Values for density and lattice parameter a of 8 crystals of space group R-3c that contain oxygen come from AM05 calculations run in Quantum ESPRESSO 7.5. The mean atomic mass needs no calculation, just the formula.

| crystal | density (g/cm³) | mean atomic mass (u) | a (Å) |
|---|---|---|---|
| Al2O3 | 3.951 | 20 | 4.7750 |
| YCoO3 | 6.533 | 39 | 5.3239 |
| LiOsO3 | 8.347 | 49 | 5.0912 |
| LaCoO3 | 7.545 | 49 | 5.3992 |
| MgOsO3 | 8.469 | 53 | 5.3263 |
| LiBiO3 | 7.248 | 53 | 5.4177 |
| KBiO3 | 6.614 | 59 | 5.9815 |
| Lu2O3 | 10.204 | 80 | 5.5512 |

At 5.9815 Å, the lattice parameter a of KBiO3 is the largest here. The lattice parameter a of Al2O3, 4.7750 Å, is the smallest. Where the lattice parameter a is larger, the mean atomic mass is mostly higher as well. YCoO3 breaks the pattern relative to LiOsO3, with a larger lattice parameter a (5.3239 Å vs 5.0912 Å) but a lower mean atomic mass (39 u vs 49 u).